### Calculated band gap, density and mean nearest-neighbour distance of crystals that contain oxygen

Here we summarize r2SCAN+SOC calculations in the unnamed plane-wave code of the band gap, density and mean nearest-neighbour distance for 8 crystals that contain oxygen.

| crystal | band gap (eV) | density (g/cm³) | mean nearest-neighbour distance (Å) |
|---|---|---|---|
| Si2SnO6 (C222) | 4.0 | 3.101 | 1.6450 |
| WMoSn2O10 (Pm) | 1.5 | 5.066 | 1.8393 |
| SrO2 (I4/mmm) | 3.5 | 4.755 | 1.8566 |
| ScNbO4 (P2/c) | 4.0 | 4.801 | 1.9424 |
| BaTiO3 (R-3) | 4.0 | 5.383 | 2.0474 |
| Ba2ZrTiO6 (P4/mmm) | 2.7 | 6.141 | 2.1855 |
| Hf4O (Pm-3m) | 0.0 | 13.379 | 2.4317 |
| RbBiO2 (R-3m) | 0.8 | 7.277 | 2.5589 |

Of all the crystals listed, RbBiO2 has the largest mean nearest-neighbour distance (2.5589 Å) and Si2SnO6 the smallest (1.6450 Å). If you sort the crystals by density, the mean nearest-neighbour distance mostly increases along with it, though a few crystals break the pattern. One exception is WMoSn2O10, with a density of 5.066 g/cm³ and a mean nearest-neighbour distance of 1.8393 Å, compared with SrO2, with a density of 4.755 g/cm³ and a mean nearest-neighbour distance of 1.8566 Å. Its density is higher, but its mean nearest-neighbour distance is smaller.